# Shear modulus and elastic constant C33 across crystals that contain tin

Below are shear modulus and elastic constant C33 of 19 crystals that contain tin. None of the values is measured. They were computed in GPAW with PBEsol.

```
crystal,structure,shear modulus (GPa),C33 (GPa)
CsRbSnF6,P3m1,11,30
KSnAs,P6_3mc,18,41
CdSnPbTe3,P3m1,20,66
KSnP,P6_3mc,20,48
NaSnP,P6_3mc,20,44
MgSnSeS,R3m,31,97
ZnSnAsP,P3m1,31,124
SiSn,P-6m2,37,140
Mg2SnS3,P-3m1,40,127
SiGe4Sn,P3m1,40,135
Si2Sn,P-3m1,43,146
Si4GeSn,I-4m2,50,129
Si11Sn,P-4m2,56,144
MgHfZnSnO6,R3,84,258
SnO2,rutile,89,410
GeSnO4,P-42_1m,107,476
SiSnC2,P3m1,116,415
SiSn3O8,R-3,119,456
Si3SnC4,P3m1,145,474
```

The elastic constant C33 and the shear modulus tend to rise together. Crystals with a higher elastic constant C33 mostly have a higher shear modulus. Compare SiSn with Si4GeSn. The elastic constant C33 of SiSn is higher, at 140 GPa against 129 GPa. The shear modulus of SiSn is lower, at 37 GPa against 50 GPa. This breaks the trend. Of the crystals listed, 4 contain oxygen. On average, their elastic constant C33 is 400 GPa. For the others it is 144 GPa. GeSnO4 has the highest elastic constant C33 in the table: 476 GPa. CsRbSnF6 has the lowest: 30 GPa.